Calculated volume per atom, net spin moment per atom and formation energy for a set of crystals that contain magnesium

For 15 crystals that contain magnesium, volume per atom, net spin moment per atom and formation energy were calculated with PBE+U in VASP 6.6.1 and are tabulated below. Mean atomic masses derive from the chemical formulas, not from the calculations.

```
crystal      structure  volume per atom (Å³)  mean atomic mass (u)  net moment per atom (μB)  formation energy (eV/atom)
Eu2MgCdP3         C2/m                  23.9                 76.22                       2.0                      -0.865
Mg2FeNi3O8        R-3m                  10.6                 29.18                       0.6                      -1.711
MgMn3ZnO8       P6_3mc                  10.6                 29.42                       0.7                      -2.052
MgMn4CoO8         F222                  11.3                 30.78                       0.2                      -2.098
Mg2MnFe2O5          P1                  10.3                 29.52                       0.0                      -2.209
LiMgCr3O7       P2_1/m                  10.9                 24.94                       0.6                      -2.266
MgCr8Fe3O16      P-4m2                  11.1                 30.85                       0.4                      -2.289
MgCrAu2F7         Imma                  14.6                 54.84                       0.3                      -2.332
MgVGeO5            P-1                  10.9                 28.48                       0.1                      -2.499
MgTa2Ni2O8        C2/c                  11.3                 48.58                       0.3                      -2.690
Mg2VO4        I4_1/amd                  10.7                 23.36                       0.1                      -2.811
Mg2Ta2Cr2O9       C2/c                  11.7                 43.90                       0.5                      -2.911
MgTi2CrO6           P1                  10.8                 26.80                       0.0                      -3.119
Mg2VF8           I-42m                  10.7                 22.87                       0.1                      -3.360
Sr4Mg3FeF16         Cm                  14.2                 32.63                       0.2                      -3.865
```

Mean atomic mass and volume per atom tend to increase together across the table. Counter to this, the volume per atom of Mg2MnFe2O5 (10.3 Å³) is smaller than that of LiMgCr3O7 (10.9 Å³), although Mg2MnFe2O5 has the higher mean atomic mass (29.52 u against 24.94 u). Extremes of volume per atom: Eu2MgCdP3 at 23.9 Å³ and Mg2MnFe2O5 at 10.3 Å³. The mean volume per atom is 10.9 Å³ for the 11 crystals that contain oxygen and 15.8 Å³ for all others.